### Results for sheets that contain selenium: band gap and layer spacing

This table collects calculated band gap and layer spacing for 17 sheets that contain selenium. The calculations used PBE+D3(BJ) and were carried out in VASP 6.6.1.

\begin{tabular}{lrrr}
\hline
crystal & form & band gap (eV) & layer spacing (Å) \\
\hline
PtSe2 & 3 layers & 0.0 & 4.9045 \\
NbSnTe2Se2 & 2 layers & 0.0 & 6.2366 \\
Mo2Te3Se & 2 layers & 0.0 & 13.1412 \\
Fe2TeSe & 3 layers & 0.0 & 6.0166 \\
GeSeS & 4 layers & 0.0 & 5.8678 \\
GaTlSeS & 3 layers & 0.0 & 8.0415 \\
HfTeSe & turned 180°, Te over Hf & 0.0 & 6.5188 \\
ZrTeSe & parallel, Se over Se & 0.0 & 6.3636 \\
TaNbSe2S2 & 2 layers & 0.0 & 6.1305 \\
Pt2Te2SeS & 2 layers & 0.0 & 9.8169 \\
Mo2SeS3 & 4 layers & 0.3 & 6.1759 \\
Sc2Te2Se & parallel, Te over Te & 0.4 & 9.7392 \\
ZrSeS & turned 180°, S over Zr & 0.5 & 5.9974 \\
ZnSnSe2 & turned 180°, Se over Se & 0.6 & 8.5334 \\
PtSeS & parallel, Se over S & 0.9 & 6.0742 \\
GaInSe2 & turned 180°, Se over Se & 1.2 & 8.8573 \\
AgBiP2Se6 & 3 layers & 1.3 & 6.5136 \\
\hline
\end{tabular}

Of the crystals in the table, Mo2Te3Se has the largest layer spacing, at 13.1412 Å, and PtSe2 has the smallest layer spacing, at 4.9045 Å. No consistent trend links the band gap to the layer spacing across these crystals.